**Data on density of states near the Fermi level and change in volume per atom for point defects in crystals that contain nitrogen**

Values of density of states near the Fermi level and change in volume per atom are given for 11 point defects in crystals that contain nitrogen. All were calculated with PBE in VASP 6.6.1.

\begin{tabular}{lrrrr}
\hline
crystal & crystal structure & defect & DOS within 0.4 eV of the Fermi level (states/eV per atom) & change in volume (\%) \\
\hline
Ti2CN & R-3m & 25\% Zr & 0.31 & 7.10 \\
TiCrN2 & P4/mmm & 25\% Fe & 0.43 & 0.22 \\
NbN & WC type & 5.56\% Ta & 0.12 & 0.01 \\
Zr3N2 & R-3c & 16.7\% Sn & 0.39 & 4.73 \\
Zr2HfTiN4 & P4/mmm & 12.5\% W & 0.39 & -1.25 \\
TiN & rock salt & Mo-doped, cell of 32 atoms & 0.43 & 0.35 \\
ZrHf6N7 & C2/m & 7.14\% Cl & 0.31 & 3.72 \\
MoN & WC type & 12.5\% W & 0.57 & 0.27 \\
HfMoN2 & P-6m2 & 25\% C & 0.49 & 0.74 \\
TiNb2MoN4 & P-3m1 & W-doped, cell of 32 atoms & 0.40 & 0.05 \\
W3MoN4 & Cm & B-doped, cell of 24 atoms & 0.49 & 0.57 \\
\hline
\end{tabular}

NbN with 5.56% Ta has the lowest density of states near the Fermi level in the table, at 0.12 states/eV per atom. The highest density of states near the Fermi level, 0.57 states/eV per atom, is found for MoN with 12.5% W. No clear relation between density of states near the Fermi level and change in volume per atom is seen in this table.